For 8 crystals of space group Cm, we calculated the band gap, density, volume per atom and lattice parameter c with OFR2, using VASP, and the results are collected in the table below.

\begin{tabular}{lrrrr}
\hline
crystal & band gap (eV) & density (g/cm³) & volume per atom (Å³) & c (Å) \\
\hline
Cd4TeSeS2 & 0.6 & 5.357 & 27.9 & 7.4128 \\
Cd4Te2SeS & 0.7 & 5.615 & 30.2 & 7.5952 \\
Cd4Te3Se & 0.7 & 5.795 & 32.6 & 7.8087 \\
Al2GaCd3As3Se3 & 1.1 & 5.097 & 25.0 & 7.2822 \\
MgCdTeS & 1.5 & 4.407 & 27.9 & 7.4230 \\
MgCdTe2 & 1.8 & 4.855 & 33.5 & 7.8804 \\
YScC3N6 & 2.1 & 3.281 & 11.7 & 5.1429 \\
MgCdS2 & 2.2 & 3.547 & 23.5 & 7.0005 \\
\hline
\end{tabular}

The volume per atom and the lattice parameter c largely move together, so a larger volume per atom mostly comes with a larger lattice parameter c. Among these crystals, MgCdTe2 has the largest lattice parameter c at 7.8804 Å, while YScC3N6 has the smallest at 5.1429 Å.